Calculations with MACE 0.3.16 at the MACE-MPA-0+D3(BJ) level furnish the mean nearest-neighbour distance and density of the 10 crystals that contain lithium collected in the following table.

```
crystal	structure	mean nearest-neighbour distance (Å)	density (g/cm³)
LiGaTe2	I-42d	2.643	4.794
LiNbO3	Pna2_1	1.926	4.559
LiNbS2	P6_3/mmc	2.496	4.438
LiAlTe2	I-42d	2.639	4.157
LiGaO2	Pna2_1	1.888	4.131
LiNbO3	C2/m	1.997	4.101
KNaLi2Te2	Pccm	2.933	3.568
KLiTe	P4/nmm	3.021	3.446
CsLi2Cl3	Cmcm	2.521	2.661
LiCl	rock salt	2.546	2.134
```

One looks in vain here for a systematic link between the density and the mean nearest-neighbour distance. Although the density of LiAlTe2, 4.157 g/cm³, is close to that of LiGaO2, 4.131 g/cm³, their mean nearest-neighbour distances differ markedly, at 2.639 Å and 1.888 Å. The extremes of density are found in LiGaTe2 (4.794 g/cm³) and LiCl (2.134 g/cm³).